**Crystals of four elements: elastic constant C11, elastic constant C33 and shear modulus**

Here we compare 11 crystals of four elements. We calculate their elastic constant C11, elastic constant C33 and shear modulus with PET-OMAD-S, using UPET.

```
crystal              C11 (GPa)  C33 (GPa)  shear modulus (GPa)
ZrTi2CN2 (I4/mmm)        441.4        582               158.39
HfTa2Nb2N5 (I4/mmm)      488.2        578               133.82
ScAl2InN4 (R3m)          427.3        481               132.69
Ti3VC2N2 (R-3m)          493.6        460               172.66
Hf2NbC2N (P3m1)          465.4        432               166.06
Hf5TaCN5 (P3m1)          445.2        401               150.17
GaB2SbAs2 (P3m1)         165.6        206                56.42
YPbPS (P4/mmm)           126.8        152                36.52
Mg2Zn2CdS5 (I-4m2)       101.5         84                22.05
LiCSN (R3m)               19.3         73                 7.43
Cs2GaTlCl6 (P4/mmm)       47.4         49                10.81
```

The elastic constant C33 is highest for ZrTi2CN2 and lowest for Cs2GaTlCl6: 582 GPa against 49 GPa. The elastic constant C11 and the elastic constant C33 mostly go up together in this table. The tendency fails for Ti3VC2N2 against ZrTi2CN2: the elastic constant C11 of Ti3VC2N2 is higher (493.6 GPa versus 441.4 GPa), and still its elastic constant C33 is lower (460 GPa versus 582 GPa). The mean elastic constant C33 comes to 430 GPa for the 7 crystals that contain nitrogen, against 123 GPa for the rest.